**Calculated shear modulus, volume per atom and Debye temperature for crystals of space group Cmcm**

We ran MACE-MPA-0 calculations in MACE for 10 crystals of space group Cmcm. The table gives the resulting shear modulus, volume per atom and Debye temperature for each of them.

| crystal | shear modulus (GPa) | volume per atom (Å³) | elastic Debye temperature (K) |
|---|---|---|---|
| YSc2N3 | 143.49 | 12.72 | 769.0 |
| BaCaZr2O6 | 78.14 | 14.49 | 525.9 |
| MgSeO4 | 41.13 | 12.82 | 475.4 |
| WSiSn | 100.52 | 16.31 | 390.1 |
| CaSeO4 | 26.44 | 14.73 | 376.1 |
| ThFe2SiC | 63.10 | 14.12 | 364.5 |
| CdIrO3 | 39.88 | 11.73 | 295.3 |
| Ba2SrO3 | 30.71 | 20.34 | 285.8 |
| CsYHgS3 | 16.13 | 30.07 | 195.4 |
| CsBaI3 | 4.63 | 54.98 | 95.1 |

YSc2N3 has the highest shear modulus of all entries (143.49 GPa), while CsBaI3 has the lowest (4.63 GPa). On the whole, a higher shear modulus tends to come with a higher Debye temperature. This does not hold for CdIrO3 and CaSeO4. The shear modulus of CdIrO3 is higher (39.88 GPa against 26.44 GPa), but its Debye temperature of 295.3 K is lower than the 376.1 K of CaSeO4.